**Crystals that contain hydrogen compared by minimum direct gap, effective hole mass, volume per atom and effective electron mass**

This table gives minimum direct gap, effective hole mass, volume per atom and effective electron mass for 8 crystals that contain hydrogen. None of these values are measured. They come from LAK calculations carried out in VASP.

| crystal | minimum direct gap (eV) | hole mass (mₑ) | volume per atom (Å³) | electron mass (mₑ) |
|---|---|---|---|---|
| CsCaH3 (cubic perovskite) | 3.803 | 0.958 | 19.567 | 0.474 |
| LaYH6O6 (P-6) | 4.106 | 1.113 | 9.606 | 0.612 |
| YScH6O6 (P-6) | 4.417 | 1.140 | 8.229 | 0.638 |
| CsSrH3 (cubic perovskite) | 3.340 | 0.945 | 23.148 | 0.473 |
| KHBr2 (I4/mcm) | 5.278 | 1.066 | 26.924 | 0.351 |
| LuYH6O6 (P-6) | 4.168 | 1.103 | 8.568 | 0.566 |
| CsBaH3 (cubic perovskite) | 2.572 | 0.784 | 27.990 | 0.511 |
| KPH2SO3 (Cm) | 5.387 | 6.237 | 14.059 | 0.442 |

Looking at the minimum direct gap column, the largest value is 5.387 eV for KPH2SO3 and the smallest is 2.572 eV for CsBaH3. The minimum direct gap and the effective hole mass tend to go together in this table: a larger minimum direct gap usually comes with a larger effective hole mass. Compare KHBr2 with LaYH6O6. Although KHBr2 has the larger minimum direct gap (5.278 eV versus 4.106 eV), its effective hole mass of 1.066 mₑ is smaller than the 1.113 mₑ of LaYH6O6. Of the crystals in the table, 3 contain caesium. Their mean minimum direct gap is 3.238 eV, while the others average 4.671 eV.